## Computed work function and density of states near the Fermi level of films that contain copper

Calculations with VASP 6.6.1 at the PBE+D3(BJ) level supply the work function and density of states near the Fermi level of the 13 films that contain copper assembled in the table. All crystals were first relaxed at the PBEsol level, and these structures were then used throughout.

```
crystal,crystal structure,film,work function (eV),DOS within 0.2 eV of the Fermi level (states/eV per atom)
Ba2CuO3(010),Immm,4.1 Å,2.906,0.8
CuAuSb2(10-10),P-3m1,14.9 Å,4.372,0.3
Cu7Sb2(110),–,"11 Å, Sb at the surface",3.964,0.3
ZnCu(110),CsCl type,12.4 Å,4.688,0.3
Cu3Sn(0001),P6_3/mmc,8.5 Å,4.422,0.3
CuO(101),P4_2/mmc,7.6 Å,5.380,0.7
Al2Cu3(001),C2/m,12.7 Å,4.206,0.3
CuSe2(100),Pnnm,5.0 Å,5.038,0.6
Cu2AuO6(001),–,"7 Å, Cu at the surface",6.758,1.8
ZnAl4Cu(100),I422,6.1 Å,4.305,0.3
SrGaCu2(11-20),R-3m,8.5 Å,3.542,0.7
LaCu2(10-11),P6/mmm,13.2 Å,3.154,0.8
Cu7Ag2(110),–,"11 Å, Ag at the surface",4.145,0.3
```

The work function spans the range from 2.906 eV for Ba2CuO3(010) to 6.758 eV for Cu2AuO6(001). Across the table, the work function and the density of states near the Fermi level appear largely unrelated.